# Computed shear modulus, bulk modulus, minimum optical phonon frequency and volume per atom for a set of crystals that contain lutetium

This section reports the shear modulus, bulk modulus, minimum optical phonon frequency and volume per atom of 10 crystals that contain lutetium. The values were calculated with MACE, using MACE-MPA-0+D3(BJ).

```
crystal       structure  shear modulus (GPa)  bulk modulus (GPa)  min. optical phonon at Γ (cm⁻¹)  volume per atom (Å³)
LuNbSi2O8         I-4m2                   94                 211                              125                  11.0
Lu2AlGaIn2N6         Pm                  109                 205                               86                  11.4
LuYAl2O6          P-3m1                   86                 178                               97                  11.5
LuAl2CNO           R-3m                  121                 189                               68                  11.6
LuScTa2O8            P2                   62                 154                               93                  12.1
LaLuAl2O6         P-3m1                   64                 158                               86                  12.2
LuInSi2O7            C2                   66                 150                               99                  12.4
Sr2LuFeO6         Fm-3m                   68                 128                             -123                  13.0
LaLuY2O6             Pm                   47                 136                               77                  14.0
Lu2GaInSe6        P-6m2                   13                  61                              -92                  26.3
```

- In general, the volume per atom is smaller where the bulk modulus is higher.
- This does not hold for LuAl2CNO compared with LuYAl2O6. With a higher bulk modulus, 189 GPa versus 178 GPa, LuAl2CNO nonetheless has a larger volume per atom, 11.6 Å³ versus 11.5 Å³.
- The 3 crystals that contain indium have a mean volume per atom of 16.7 Å³, against 12.2 Å³ for the rest.

In the table of phonon frequencies, negative values denote imaginary frequencies. Their presence indicates that the structure is not stable in this form.